**Table of electron affinity and minimum direct gap for films that contain magnesium**

For each of 13 films that contain magnesium, the table gives the electron affinity and minimum direct gap as calculated with HSE06@PBE in GPAW 26.7.0. The crystal structures used here had been relaxed beforehand with PBEsol.

```
crystal            crystal structure    film  electron affinity (eV)  minimum direct gap (eV)
Mg2Zn3CdO6(10-10)               P31m  14.9 Å                     4.0                     3.14
MgCd2AsP(11-20)                 P3m1   4.2 Å                     3.7                     1.51
MgCd2Te3(010)                   Imm2  20.6 Å                     3.7                     2.24
Mg2HgTe2Se(100)                 Imm2   6.7 Å                     3.5                     2.32
Mg2AsI(11-20)                    R3m  11.0 Å                     3.4                     2.00
MgPbSeS(11-20)                   R3m   6.0 Å                     3.4                     1.50
Mg3Cd2O5(010)                   Immm   8.9 Å                     3.1                     3.14
Mg3Te2S(11-20)                  P3m1   8.7 Å                     3.1                     3.24
Mg3TeSeS(11-20)                 P3m1   4.2 Å                     2.9                     3.90
Mg3Zn2O5(010)                   Immm   6.4 Å                     2.4                     4.12
MgO(11-20)                  wurtzite   8.3 Å                     2.3                     4.69
CaMgS2(11-20)                   R-3m   7.7 Å                     2.2                     3.31
K2MgCl4(100)                  I4/mmm   4.9 Å                     1.5                     6.37
```

The minimum direct gap and the electron affinity tend to move in opposite directions in this set. An exception to this is Mg2Zn3CdO6(10-10). Its minimum direct gap (3.14 eV) is larger than that of MgPbSeS(11-20) (1.50 eV), yet its electron affinity (4.0 eV) is larger than the 3.4 eV of MgPbSeS(11-20).